The linear thermal expansion coefficient at 300 K, density, formation energy and shear modulus in the following table were computed in UPET with PET-OMAD-S, for 8 crystals of 5 elements.

```
crystal        linear thermal expansion at 300 K (×10⁻⁶/K)  density (g/cm³)  formation energy (eV/atom)  shear modulus (GPa)
Ba2SrAl3Ge3H3                                           17             4.57                     −0.5494                   35
BaSr2Al3Ge3H3                                           17             4.38                     −0.5458                   36
Ba3Al3SiGe2H3                                           15             4.49                     −0.5272                   36
Sr3Ga3SiGe2H3                                           19             4.88                     −0.5133                   35
Ba3Al3Si2GeH3                                           14             4.22                     −0.5000                   37
Sr3Ga3Si2GeH3                                           18             4.59                     −0.4919                   37
Ba2SrAl3Si3H3                                           15             3.72                     −0.4694                   38
BaSr2Al3Si3H3                                           15             3.49                     −0.4677                   38
```

On the whole, the linear thermal expansion coefficient at 300 K tends to be larger where the density is higher. Compare Ba3Al3Si2GeH3 and BaSr2Al3Si3H3: the density is higher for Ba3Al3Si2GeH3 (4.22 g/cm³, against 3.49 g/cm³), but the linear thermal expansion coefficient at 300 K is smaller (14 ×10⁻⁶/K, against 15 ×10⁻⁶/K). The linear thermal expansion coefficient at 300 K ranges from 14 ×10⁻⁶/K for Ba3Al3Si2GeH3 to 19 ×10⁻⁶/K for Sr3Ga3SiGe2H3.